This table brings together the lattice parameter a, density and formation energy of 8 crystals of space group P-6m2 that contain sulfur. The numbers come from calculations with PBE+D3(BJ) in GPAW 26.7.0. Unlike the other columns, the mean atomic mass is taken straight from the formula.

| crystal | a (Å) | density (g/cm³) | mean atomic mass (u) | formation energy (eV/atom) |
|---|---|---|---|---|
| VW2MoS8 | 3.150 | 6.225 | 64.25 | -0.9862 |
| NbW2MoS8 | 3.187 | 6.385 | 67.75 | -1.0226 |
| TaW2MoS8 | 3.190 | 7.049 | 75.09 | -1.0212 |
| VMoSe2S2 | 3.218 | 5.684 | 61.49 | -0.8426 |
| W2TeS3 | 3.229 | 8.674 | 98.58 | -0.6893 |
| PtWS4 | 3.243 | 7.782 | 84.53 | -0.3637 |
| TiWSe2S2 | 3.270 | 6.596 | 75.63 | -0.9257 |
| InS | 3.871 | 4.699 | 73.44 | -0.6093 |

The lattice parameter a and the formation energy follow each other fairly well. A larger lattice parameter a usually means a higher formation energy. Not every crystal fits, though. TiWSe2S2 has a lattice parameter a of 3.270 Å against 3.229 Å for W2TeS3, but its formation energy, at -0.9257 eV/atom, is lower than the -0.6893 eV/atom of W2TeS3. A clean group trend shows up in VW2MoS8 3.150 Å, NbW2MoS8 3.187 Å, TaW2MoS8 3.190 Å. As one element moves down its group, the lattice parameter a goes up each time. A nearly equal lattice parameter a, 3.243 Å for PtWS4 and 3.270 Å for TiWSe2S2, does not mean a similar formation energy: here it is -0.3637 eV/atom against -0.9257 eV/atom. The 4 crystals that contain molybdenum have a mean lattice parameter a of 3.186 Å, compared with 3.403 Å for the rest.